### Table of effective hole mass and density for crystals that contain niobium

This table gives the effective hole mass and density of 8 crystals that contain niobium, as obtained from PBEsol calculations carried out in Quantum ESPRESSO.

```
crystal    structure  hole mass (mₑ)  density (g/cm³)
NbAg3Te3S        R3m            0.38              5.8
NbVAg6O8          C2            1.30              6.6
LiTaNbHO6         R3            1.69              6.6
TaNbCr2O8       Imm2            1.72              6.5
TaNb2VO10         Pm            2.26              5.1
ScNbSi2O8      I-4m2            2.45              4.3
Li2TaNbO6       Amm2            3.18              4.6
ScNbO4            Pc            3.56              5.2
```

Looking down the table, one sees that the effective hole mass mostly runs opposite to the density: crystals with a higher density usually have a smaller effective hole mass. The trend does not hold for LiTaNbHO6 and NbAg3Te3S. Although LiTaNbHO6 has the higher density of the two (6.6 g/cm³ against 5.8 g/cm³), its effective hole mass is larger than that of NbAg3Te3S (1.69 mₑ against 0.38 mₑ).